Calculations with HSE06 in VASP 6.6.1 provide the ionisation energy and minimum direct gap of the 17 films with (10-10) faces gathered in the table below. The geometries on which these values rest were obtained earlier by relaxation with r2SCAN.

| crystal | crystal structure | film | ionisation energy (eV) | minimum direct gap (eV) |
|---|---|---|---|---|
| AlAs(10-10) | wurtzite | 3.5 Å | 6.16 | 3.349 |
| Li2SnF6(10-10) | P-31m | 17.5 Å | 10.58 | 7.824 |
| ScAl2GaO6(10-10) | P-3m1 | 10.9 Å | 7.05 | 4.042 |
| AlInCu2O4(10-10) | P-3m1 | 13.3 Å | 5.63 | 2.200 |
| CdS(10-10) | wurtzite | 10.7 Å | 6.55 | 2.456 |
| SiC(10-10) | wurtzite | 13.3 Å, H-capped | 5.54 | 3.997 |
| HgTe(10-10) | wurtzite | 15.9 Å | 5.28 | 0.738 |
| GaSb(10-10) | wurtzite | 7.5 Å | 4.93 | 1.323 |
| KSnAs(10-10) | P6_3mc | 7.1 Å | 3.39 | 1.088 |
| ZnHgS2(10-10) | P6_3mc | 10.2 Å | 6.04 | 1.657 |
| Al5GaN6(10-10) | P31m | 4.7 Å | 6.11 | 3.126 |
| CdSe(10-10) | wurtzite | 3.8 Å | 6.15 | 2.621 |
| MgPb3S4(10-10) | R-3m | 3.5 Å | 4.85 | 1.061 |
| MgTe(10-10) | NiAs type | 10.9 Å | 6.14 | 2.360 |
| InSb(10-10) | wurtzite | 11.9 Å | 4.89 | 1.132 |
| CdCN2(10-10) | R-3m | 6.1 Å | 5.90 | 1.619 |
| InN(10-10) | wurtzite | 6.1 Å | 5.71 | 1.336 |

The largest minimum direct gap in the table belongs to Li2SnF6(10-10) and the smallest to HgTe(10-10), the two values being 7.824 eV and 0.738 eV. The minimum direct gap and the ionisation energy tend to go together: where the minimum direct gap is larger, the ionisation energy is mostly higher as well. The tendency does not hold everywhere. Compared with MgTe(10-10), SiC(10-10) has the larger minimum direct gap (3.997 eV against 2.360 eV) but an ionisation energy that is lower, 5.54 eV against 6.14 eV.